**The ionisation energy, band gap and surface energy of films with (11-20) faces that contain carbon**

For this report I calculated the ionisation energy, band gap and surface energy of 8 films with (11-20) faces that contain carbon, using PBEsol in VASP, and the results are gathered in the table below.

```
crystal        crystal structure   film  ionisation energy (eV)  band gap (eV)  surface energy (J/m²)
Y2SeC(11-20)                R-3m  3.7 Å                   3.389           1.14                  1.134
Sc3C2F(11-20)              P-3m1  5.0 Å                   3.446           0.24                  2.376
HfSiC2(11-20)             P6_3mc  5.0 Å                   3.934           0.23                  1.954
TiSiC2(11-20)             P6_3mc  7.9 Å                   4.377           0.89                  1.986
VGaC2(11-20)                 R3m  8.2 Å                   4.470           0.46                  1.998
VAlC2(11-20)                 R3m  9.8 Å                   4.619           0.75                  2.163
ZnSiCS(11-20)                R3m  9.9 Å                   5.007           1.01                  0.894
In2CS(11-20)                 R3m  3.8 Å                   5.230           1.06                  0.728
```

The band gap ranges from 0.23 eV for HfSiC2(11-20) up to 1.14 eV for Y2SeC(11-20). There is a general tendency for the surface energy to be lower where the band gap is larger. VAlC2(11-20) goes against this. Its band gap is larger than that of HfSiC2(11-20) (0.75 eV against 0.23 eV), yet its surface energy is higher (2.163 J/m² against 1.954 J/m²).